Computed longitudinal speed of sound, Debye temperature and elastic constant C13 for a set of crystals of three elements

The table below gives the longitudinal speed of sound, Debye temperature and elastic constant C13 for 9 crystals of three elements. All values were obtained from PET-MAD-S 1.6 calculations carried out in UPET 0.3.1.

```
crystal,structure,longitudinal speed of sound (km/s),elastic Debye temperature (K),C13 (GPa)
LuRu3Si2,P6/mmm,5.916,434.0,154
WSiC2,P-4m2,6.182,439.5,171
GaAlN2,P-4m2,8.710,753.4,152
GaInS3,R32,5.160,294.3,55
BaAsH,R3m,3.620,231.4,23
AlInS3,R32,6.014,390.1,57
ZnHg2Te3,I-4m2,2.968,153.9,36
LuPdGe,P6_3mc,3.963,258.7,73
AlGa3Sb4,P-4m2,4.082,248.6,37
```

A higher Debye temperature is, for most of the crystals, accompanied by a higher elastic constant C13. This trend is not without exceptions. GaAlN2 has a higher Debye temperature than LuRu3Si2 (753.4 K against 434.0 K), yet its elastic constant C13 is lower (152 GPa against 154 GPa). Of all entries, the elastic constant C13 is highest for WSiC2, at 171 GPa, and lowest for BaAsH, at 23 GPa.